This table holds calculated band gaps for 6 crystals of space group P-4m2. The calculations used PBEsol0 and were run in PySCF. I took the structures from an earlier relaxation with r2SCAN. The mean atomic mass in the table is not a result of the calculations. It follows from the formula of each crystal.

| crystal | band gap (eV) | mean atomic mass (u) |
|---|---|---|
| InAuSe2 | 0.000 | 117.4 |
| InCuSe2 | 0.820 | 84.1 |
| In2AsP | 1.215 | 83.9 |
| SiGe3 | 1.469 | 61.5 |
| LiInSe2 | 2.585 | 69.9 |
| GaAlN2 | 4.795 | 31.2 |

Crystals with a larger band gap mostly have a lower mean atomic mass. LiInSe2 does not follow this: its band gap is larger than that of SiGe3 (2.585 eV against 1.469 eV), yet its mean atomic mass is higher (69.9 u against 61.5 u). At the top of the band gap range is GaAlN2 with 4.795 eV, and at the bottom is InAuSe2 with 0.000 eV.